This entry records the density and lattice parameter a of 9 crystals of space group Pmmn that contain niobium. The values came from PET-MAD-S 1.6 calculations run in UPET.

| crystal | density (g/cm³) | a (Å) |
|---|---|---|
| TiNb | 6.567 | 2.7269 |
| Ti2NbN3 | 6.420 | 3.0182 |
| TaNbN2 | 11.713 | 3.0772 |
| Nb2SiC | 6.701 | 3.1370 |
| Nb2CN | 7.884 | 3.1491 |
| ZrTiNb2Si4 | 5.657 | 3.6296 |
| Nb2O5 | 4.498 | 3.8192 |
| NbNi2Ge | 8.829 | 3.9253 |
| NbNi3 | 9.256 | 4.2105 |

At the top of the range for lattice parameter a stood NbNi3 with 4.2105 Å, and at the bottom stood TiNb with 2.7269 Å. The density and the lattice parameter a did not follow each other in any clear way here.